### Computed values of elastic constant C44 and lattice parameter a for crystals of space group R-3m that contain chlorine

The following values of elastic constant C44 and lattice parameter a were computed for 7 crystals of space group R-3m that contain chlorine. All calculations were performed with rev-vdW-DF2 in VASP.

\begin{tabular}{lrr}
\hline
crystal & C44 (GPa) & a (Å) \\
\hline
La2GeCl2 & 11 & 4.352 \\
SnPbCl4 & 10 & 4.332 \\
CaCl2 & 8 & 4.106 \\
HgCl2 & 5 & 3.936 \\
MgCl2 & 6 & 3.631 \\
CoCl2 & 6 & 3.477 \\
FeCl2 & 7 & 3.473 \\
\hline
\end{tabular}

Crystals with a larger lattice parameter a are generally found to have a higher elastic constant C44 as well, although the trend is not followed in every case. Exceptions do occur. For HgCl2, a lattice parameter a of 3.936 Å is found together with an elastic constant C44 of 5 GPa, and for FeCl2, a lattice parameter a of 3.473 Å together with an elastic constant C44 of 7 GPa. Thus HgCl2 has the larger lattice parameter a, but its elastic constant C44 is lower. The elastic constant C44 ranges from 5 GPa for HgCl2 to 11 GPa for La2GeCl2.